## Minimum direct gaps for a set of crystals of space group P3m1

The values in the table below are the minimum direct gaps of 9 crystals of space group P3m1, calculated with PBE using GPAW 26.7.0. For the structures, I took the ones previously relaxed with PBEsol. The column with the mean atomic mass needs no calculation, as it is fixed by the formula.

```
crystal,mean atomic mass (u),minimum direct gap (eV)
MgCdSe2,73.66,1.39
LaLuO3,72.38,4.38
LuYBi2O6,77.78,2.17
SiSnC2,42.70,1.98
In2AsP,83.88,0.15
MgZnSe2,61.91,1.67
Zn2Pb2Te2SeS,113.92,1.32
Cd3Te2Se,111.90,0.40
MgHgSe2,95.71,0.31
```

Of all the crystals in the table, LaLuO3 has the largest minimum direct gap, at 4.38 eV, while In2AsP has the smallest, at 0.15 eV. The minimum direct gap and the mean atomic mass broadly run against each other here, so that a larger minimum direct gap usually comes with a lower mean atomic mass. An example that does not follow the pattern is Zn2Pb2Te2SeS, whose minimum direct gap of 1.32 eV exceeds the 0.15 eV of In2AsP, while the mean atomic mass of Zn2Pb2Te2SeS (113.92 u) is higher than that of In2AsP (83.88 u).